In this example, GPAW and PBEsol were used to calculate the distance to the site's neighbours and change in volume per atom for 10 point defects in crystals that contain sulfur, and the results are collected in the table below.

```
crystal,crystal structure,defect,mean distance to neighbours (Å),change in volume (%)
PbS,I4/mmm,"25% Sb, −0.5% biaxial strain in the (001) plane",2.916,-2.05
Ge4Te3S,Pm,8.33% Bi,2.949,-0.11
In2CS,R3m,12.5% Hg,2.248,0.51
GaInS3,R32,"Se-doped, cell of 30 atoms",2.646,0.87
Ge4Te2SeS,Pm,"Bi-doped, cell of 32 atoms",2.938,0.89
CuS2,Pa-3,6.25% Se,2.184,1.18
ZnS,P6_3mc,5.56% Ga,2.451,1.41
Zr2Sn2Se3S5,Cm,"Cl-doped, cell of 24 atoms",2.763,1.57
Sn4Se3S5,Cm,12.5% Bi,2.764,1.67
Sc2CdS4,spinel,12.5% Sb,2.817,4.14
```

Next, look at distance to the site's neighbours against change in volume per atom. Here the values do not follow any clear pattern. Look at PbS with 25% Sb next to Bi-doped Ge4Te2SeS. Both have about the same distance to the site's neighbours (2.916 Å against 2.938 Å), but the change in volume per atom is -2.05 % for PbS with 25% Sb and 0.89 % for Bi-doped Ge4Te2SeS.